Tabulated are calculated densities of states near the Fermi level (LDA, CP2K 2026.2) for 6 crystals of space group Amm2 that contain nitrogen. The mean atomic mass is not a calculated result but follows from the formula.

```json
[
  {"crystal": "ScBN2", "mean atomic mass (u)": 20.95, "DOS within 0.2 eV of the Fermi level (states/eV per atom)": 0.076},
  {"crystal": "Al2B2SbN3", "mean atomic mass (u)": 29.92, "DOS within 0.2 eV of the Fermi level (states/eV per atom)": 0.162},
  {"crystal": "GaB2SbN4", "mean atomic mass (u)": 33.64, "DOS within 0.2 eV of the Fermi level (states/eV per atom)": 0.116},
  {"crystal": "Al2In2As3N", "mean atomic mass (u)": 65.30, "DOS within 0.2 eV of the Fermi level (states/eV per atom)": 0.128},
  {"crystal": "In4As3N", "mean atomic mass (u)": 87.26, "DOS within 0.2 eV of the Fermi level (states/eV per atom)": 0.165},
  {"crystal": "In4Sb3N", "mean atomic mass (u)": 104.82, "DOS within 0.2 eV of the Fermi level (states/eV per atom)": 0.300}
]
```

Crystals with a higher density of states near the Fermi level mostly have a higher mean atomic mass as well. An exception is Al2B2SbN3: its density of states near the Fermi level is higher than that of GaB2SbN4 (0.162 states/eV per atom against 0.116 states/eV per atom), yet its mean atomic mass is lower (29.92 u against 33.64 u). Despite similar densities of states near the Fermi level, 0.162 states/eV per atom and 0.165 states/eV per atom, the mean atomic mass of Al2B2SbN3 (29.92 u) differs clearly from that of In4As3N (87.26 u). The density of states near the Fermi level ranges from 0.076 states/eV per atom for ScBN2 to 0.300 states/eV per atom for In4Sb3N. A mean density of states near the Fermi level of 0.198 states/eV per atom holds for the 3 crystals that contain indium, compared with 0.118 states/eV per atom for the others.